For 17 crystals that contain niobium, the table gives the mean nearest-neighbour distance, formation energy and density. These values come from calculations with optB88-vdW, carried out in VASP. Unlike the other columns, the mean atomic mass needs no calculation beyond the chemical formula.

```
crystal,structure,mean atomic mass (u),mean nearest-neighbour distance (Å),formation energy (eV/atom),density (g/cm³)
TaNbW2,C2/c,160.4,2.79,-0.06,15.718
TiNbAl2,Heusler,48.7,2.78,-0.15,4.907
NbMo2,I4/mmm,94.9,2.76,-0.10,9.537
TiNbSi2,Heusler,49.2,2.73,-0.15,5.246
TaNbRu2,P4/mmm,119.0,2.72,-0.27,12.261
TiNbRu2,Heusler,85.7,2.71,-0.45,9.286
NbZn2,cubic Laves,74.6,2.66,-0.14,8.245
NbP,WC type,61.9,2.55,-1.00,6.361
TaNbC2,R-3m,74.5,2.24,-0.64,10.862
Ta4NbC5,I4/mmm,87.7,2.23,-0.69,12.912
TaNbN2,P4/mmm,75.5,2.22,-1.05,11.446
HfNb2N3,I4/mmm,67.7,2.20,-1.41,9.897
NbMoN2,P6_3/mmc,54.2,2.19,-0.88,8.499
TiNbN2,I4_1/amd,42.2,2.14,-1.51,6.761
Nb2CN,P3m1,53.0,2.05,-0.41,6.306
KLiNb2O6,R3,32.8,2.01,-2.71,4.272
NbMoB4,Immm,38.7,1.99,-0.47,7.054
```

There is a tendency here: where the formation energy is higher, the mean nearest-neighbour distance is mostly larger as well. One exception is Nb2CN compared with NbP. Although the formation energy of Nb2CN is higher, at −0.41 eV/atom against −1.00 eV/atom, its mean nearest-neighbour distance of 2.05 Å is smaller than the 2.55 Å of NbP. Of all the crystals listed, TaNbW2 has the largest mean nearest-neighbour distance (2.79 Å) and NbMoB4 the smallest (1.99 Å).